### Selenium vacancies: outward shift of the neighbours, defect formation energy and maximum shift of a host atom

This entry lists 13 selenium vacancies together with their outward shift of the neighbours, defect formation energy and maximum shift of a host atom, which I obtained from PBE+D3(BJ) calculations in the unnamed code.

```
crystal,crystal structure,defect,mean outward shift of neighbours (Å),defect formation energy (eV),max. shift of a host atom (Å)
Pt2Se3S,P-3m1,"Se vacancy (site 2 of 3), cell of 35 atoms",-0.032,1.835,0.09
Pt3Se4S2,P-3m1,"Se vacancy (site 2 of 2), cell of 35 atoms",-0.024,2.044,0.07
TiPtSe4,P-3m1,"Se vacancy (site 1 of 4), cell of 35 atoms",0.329,2.344,0.37
WMoSe2S2,P3m1,"Se vacancy (site 1 of 4), cell of 35 atoms",-0.025,2.865,0.04
WMo3Se3S5,Pm,"Se vacancy (next to 2 Mo and 1 W), cell of 23 atoms",-0.049,2.904,0.06
TaMoSe4,P-6m2,"Se vacancy (next to 3 Ta), cell of 23 atoms",-0.106,2.944,0.14
Ti3Te2Se4,P-3m1,"Se vacancy (site 1 of 2), cell of 35 atoms",0.175,3.099,0.18
Ga2TeSe,P-6m2,"Se vacancy, cell of 31 atoms",-0.108,3.115,0.47
Mo4TeSe7,P3m1,"Se vacancy (site 3 of 7), cell of 47 atoms",-0.043,3.281,0.05
NbWSe2S2,P3m1,"Se vacancy (next to 3 W), cell of 23 atoms",-0.055,3.407,0.07
ZrHf3Se3S5,Cm,"Se vacancy (site 3 of 3), cell of 23 atoms",0.047,3.528,0.11
ZrHfTe2Se2,P3m1,"Se vacancy (next to 3 Zr), cell of 23 atoms",0.061,3.674,0.06
Hf3TaTeSe7,P3m1,"Se vacancy (site 7 of 7), cell of 35 atoms",0.269,3.688,0.29
```

- The Se vacancy in Hf3TaTeSe7 has the highest defect formation energy in the table, 3.688 eV, and the Se vacancy in Pt2Se3S the lowest, 1.835 eV.
- The outward shift of the neighbours and the defect formation energy appear unrelated here.
- Averaged over the 3 crystals that contain platinum, the defect formation energy is 2.074 eV. For the rest it is 3.251 eV.

I treat the defects as neutral and give their energies for atoms exchanged with the pure elements.